# Films with (110) faces: maximum atomic spin moment, work function and density of states near the Fermi level

We report the maximum atomic spin moment, work function and density of states near the Fermi level of 10 films with (110) faces. The values were obtained from LDA calculations in CP2K 2026.2. The crystal structures had been relaxed beforehand with a different method, PBEsol.

| crystal | crystal structure | film | max. spin moment of an atom (μB) | work function (eV) | DOS within 0.2 eV of the Fermi level (states/eV per atom) |
|---|---|---|---|---|---|
| TiVN2(110) | P4/mmm | 6.2 Å | 0.52 | 3.793 | 0.66 |
| Zn2FeO3(110) | – | 9 Å, Fe at the surface | 3.66 | 4.030 | 0.43 |
| TiCo2Sn(110) | Heusler | 8.5 Å | 0.73 | 4.470 | 0.78 |
| MnGa(110) | P4/mmm | 3.8 Å | 3.57 | 4.496 | 1.10 |
| MnAlCdCu(110) | P4mm | 6.0 Å | 3.77 | 4.544 | 0.69 |
| FeCo(110) | CsCl type | 4.0 Å | 2.91 | 4.547 | 0.80 |
| MnAl2Cu(110) | P4/mmm | 4.0 Å | 3.39 | 4.596 | 0.57 |
| FeNiB(110) | Fmmm | 5.3 Å | 3.00 | 4.640 | 0.72 |
| MnCdCoSi(110) | P4mm | 7.8 Å | 3.46 | 4.650 | 0.69 |
| MnAl(110) | P4/mmm | 11.6 Å | 3.25 | 4.716 | 0.75 |

Of all crystals listed, MnAlCdCu(110) has the largest maximum atomic spin moment (3.77 μB), while TiVN2(110) has the smallest maximum atomic spin moment (0.52 μB). No consistent trend connects the density of states near the Fermi level with the maximum atomic spin moment in this table.